Crystals of space group I4/mmm that contain tellurium: volume per atom and density

This table summarizes volume per atom and density of 15 crystals of space group I4/mmm that contain tellurium, as computed at the PBE level with VASP 6.6.1. Mean atomic masses follow directly from the chemical formulae and were not computed.

```
crystal      mean atomic mass (u)  volume per atom (Å³)  density (g/cm³)
Mg3Te                          50                 24.01              3.5
ZnBe3Te4                       75                 20.61              6.1
Sn2TeO2                        79                 18.63              7.1
Sc2GeTe2                       84                 30.60              4.5
BaNa2Te2                       88                 34.36              4.2
ZnBe2Te5                       90                 23.62              6.3
Cd2TeO                         92                 20.12              7.6
Si3Bi2TeSe2                    98                 24.70              6.6
Zn2CdTe3                      104                 28.21              6.1
Sn2Te3O                       106                 32.05              5.5
CdTe3                         124                 30.78              6.7
CdTe6                         125                 44.92              4.6
HfTe2                         145                 40.56              5.9
Pb4Te3Se                      161                 34.20              7.8
Hg3Te                         182                 31.13              9.7
```

With 44.92 Å³, the volume per atom of CdTe6 is the largest in the set. At the other end, Sn2TeO2 has 18.63 Å³. A larger volume per atom mostly goes with a higher mean atomic mass, though not in every case. Compared with Zn2CdTe3, BaNa2Te2 has a larger volume per atom (34.36 Å³ versus 28.21 Å³) and yet a lower mean atomic mass (88 u versus 104 u). Despite similar volumes per atom, 30.78 Å³ for CdTe3 and 31.13 Å³ for Hg3Te, their mean atomic masses differ clearly: 124 u against 182 u. The 3 crystals that contain oxygen have a mean volume per atom of 23.60 Å³, the others 30.64 Å³.